## The band gap, mean nearest-neighbour distance, density of states near the Fermi level and work function of films that contain selenium

The 10 films that contain selenium in the following table are characterised by their band gap, mean nearest-neighbour distance, density of states near the Fermi level and work function, each value being the result of a calculation with PBEsol in Quantum ESPRESSO 7.5.

| crystal | crystal structure | film | band gap (eV) | mean nearest-neighbour distance (Å) | DOS within 0.2 eV of the Fermi level (states/eV per atom) | work function (eV) |
|---|---|---|---|---|---|---|
| ScSe(001) | rock salt | 5.4 Å | 0.00 | 2.6830 | 0.5 | 3.47 |
| Hf5Te2Se3(11-20) | – | 9 Å, Te at the surface | 0.00 | 2.6976 | 0.6 | 3.70 |
| Mn2CrSe3(100) | Immm | 5.6 Å | 0.00 | 2.5211 | 0.7 | 4.04 |
| MnSe(10-10) | NiAs type | 6.5 Å | 0.00 | 2.5724 | 0.6 | 4.77 |
| AuSe(010) | C2/m | 5.6 Å | 0.00 | 2.4622 | 0.4 | 4.83 |
| NiSe(11-20) | R3m | 4.9 Å | 0.00 | 2.3251 | 0.7 | 4.90 |
| PdSe2(010) | Pa-3 | 12.5 Å | 0.00 | 2.4587 | 0.5 | 4.91 |
| Pd4Se(001) | P-42_1c | 5.6 Å | 0.00 | 2.3920 | 0.8 | 4.95 |
| Cd5Se4S(100) | Immm | 5.9 Å | 0.00 | 2.7253 | 0.4 | 4.99 |
| CoPtSeO(11-20) | R3m | 4.6 Å | 0.00 | 1.9941 | 0.9 | 5.04 |

A tendency can be seen between the two properties, in that a higher density of states near the Fermi level usually comes with a smaller mean nearest-neighbour distance. A departure from this tendency is seen for Hf5Te2Se3(11-20) and AuSe(010). Of the two, Hf5Te2Se3(11-20) has the higher density of states near the Fermi level, 0.6 states/eV per atom compared with 0.4 states/eV per atom, whereas its mean nearest-neighbour distance, 2.6976 Å, is larger than the 2.4622 Å of AuSe(010). Mn2CrSe3(100) and PdSe2(010) form another such case. The density of states near the Fermi level of Mn2CrSe3(100) (0.7 states/eV per atom) is higher than that of PdSe2(010) (0.5 states/eV per atom), and still the mean nearest-neighbour distance of Mn2CrSe3(100) is larger, at 2.5211 Å compared with 2.4587 Å.